Computed substitution energy and density of states near the Fermi level for a set of point defects in crystals that contain nitrogen

In this example we consider 13 point defects in crystals that contain nitrogen. For each of them the substitution energy and density of states near the Fermi level were calculated at the PBEsol level using the unnamed plane-wave code, and the results are collected in the following table.

| crystal | crystal structure | defect | substitution energy (eV) | DOS within 0.4 eV of the Fermi level (states/eV per atom) |
|---|---|---|---|---|
| WN | WC type | Al-doped, cell of 36 atoms | -1.7 | 0.48 |
| Nb4WCN4 | P3m1 | F-doped, cell of 40 atoms | -0.7 | 0.23 |
| Hf4InN3 | P6_3/mmc | O-doped, cell of 48 atoms | -0.6 | 0.28 |
| Cr2N | P-31m | C-doped, cell of 27 atoms | 1.2 | 1.04 |
| Ta4NbN5 | P-6m2 | Mo-doped, cell of 40 atoms | 1.5 | 0.07 |
| Zr3NbN4 | Cmmm | S-doped, cell of 32 atoms | 2.4 | 0.36 |
| TaNbN2 | P-6 | B-doped, cell of 36 atoms | 2.9 | 0.13 |
| Ti4C3N | R-3m | P-doped, cell of 32 atoms | 3.4 | 0.21 |
| Y4TaN5 | I4 | As-doped, cell of 40 atoms | 3.5 | 0.23 |
| NbMoN2 | P-6m2 | Sb-doped, cell of 36 atoms | 3.9 | 0.36 |
| TaWN2 | Pmm2 | Sb-doped, cell of 32 atoms | 5.3 | 0.33 |
| ZrTaNb2N4 | P3m1 | Sb-doped, cell of 32 atoms | 6.2 | 0.29 |
| Hf4TiC2N3 | R3m | Bi-doped, cell of 30 atoms | 8.1 | 0.28 |

In this table, density of states near the Fermi level and substitution energy show no clear relation to each other. Of the crystals in the table, C-doped Cr2N has the highest density of states near the Fermi level, 1.04 states/eV per atom, and Mo-doped Ta4NbN5 has the lowest, 0.07 states/eV per atom.